### Band gap, ionisation energy and electron affinity across films with (110) faces, calculated values

Below are the band gap, ionisation energy and electron affinity for 10 films with (110) faces. All values come from PBE calculations that I ran in VASP 6.6.1.

```
crystal       crystal structure              film  band gap (eV)  ionisation energy (eV)  electron affinity (eV)
NbBO4(110)             I4_1/amd             4.4 Å            2.5                     7.8                    5.33
ZrTiO4(110)              Pmc2_1             7.2 Å            3.4                     7.5                    4.04
SiS2(110)                 I-42d             9.5 Å            2.5                     6.8                    4.30
BN(110)             zinc blende             9.0 Å            2.3                     6.6                    4.35
InN(110)            zinc blende            14.3 Å            0.3                     5.2                    4.87
SiC(110)            zinc blende  12.3 Å, H-capped            1.8                     5.1                    3.25
MgZnO2(110)              P4/mmm            10.7 Å            1.2                     4.6                    3.40
GaSb(110)           zinc blende            17.6 Å            0.4                     4.5                    4.09
Ca4ZnO5(110)               I4/m             5.3 Å            1.8                     3.2                    1.44
Ca3BN3(110)              P4/mmm             7.6 Å            0.9                     2.9                    2.05
```

No crystal in the table exceeds NbBO4(110) in electron affinity (5.33 eV), and none falls below Ca4ZnO5(110) (1.44 eV). The data show a positive link between ionisation energy and electron affinity, although some crystals may not follow it. One exception is ZrTiO4(110): its ionisation energy is higher than that of InN(110) (7.5 eV against 5.2 eV), yet its electron affinity is smaller (4.04 eV against 4.87 eV). With values of 5.2 eV and 5.1 eV, InN(110) and SiC(110) are almost equal in ionisation energy, yet their electron affinity differs clearly: 4.87 eV against 3.25 eV.